**Calculated mean nearest-neighbour distance, electron affinity and minimum direct gap for films that contain arsenic**

For 9 films that contain arsenic, the table gives the mean nearest-neighbour distance, electron affinity and minimum direct gap as calculated in SIESTA at the PBEsol level.

```
crystal,crystal structure,film,mean nearest-neighbour distance (Å),electron affinity (eV),minimum direct gap (eV)
ZnGeAs2(110),I-42d,8.1 Å,2.4345,4.551,0.872
GaInSbAs(11-20),R3m,8.8 Å,2.5855,3.831,0.854
KSnAs(10-10),–,"7 Å, As at the surface",2.8590,2.563,0.640
K2Sn2AsP(10-10),–,"7 Å, P at the surface",2.8163,2.471,0.601
BaZn2As2(101),I4/mmm,11.7 Å,2.6734,3.911,0.528
GaInBiAs(11-20),P3m1,4.3 Å,2.5539,3.394,1.459
CaZn2SbAs(11-20),P3m1,4.3 Å,2.6088,2.870,1.785
In2BAsP2(100),I-4m2,3.8 Å,2.2441,4.072,0.310
GaAs(110),zinc blende,6.0 Å,2.4658,4.718,0.887
```

The electron affinity and the mean nearest-neighbour distance tend to move in opposite directions: a larger electron affinity usually comes with a smaller mean nearest-neighbour distance. BaZn2As2(101) and GaInBiAs(11-20) run counter to this tendency. The electron affinity of BaZn2As2(101) (3.911 eV) exceeds that of GaInBiAs(11-20) (3.394 eV), whereas the mean nearest-neighbour distance of BaZn2As2(101) (2.6734 Å) is larger than that of GaInBiAs(11-20) (2.5539 Å). The mean nearest-neighbour distance is largest for KSnAs(10-10), at 2.8590 Å, and smallest for In2BAsP2(100), at 2.2441 Å.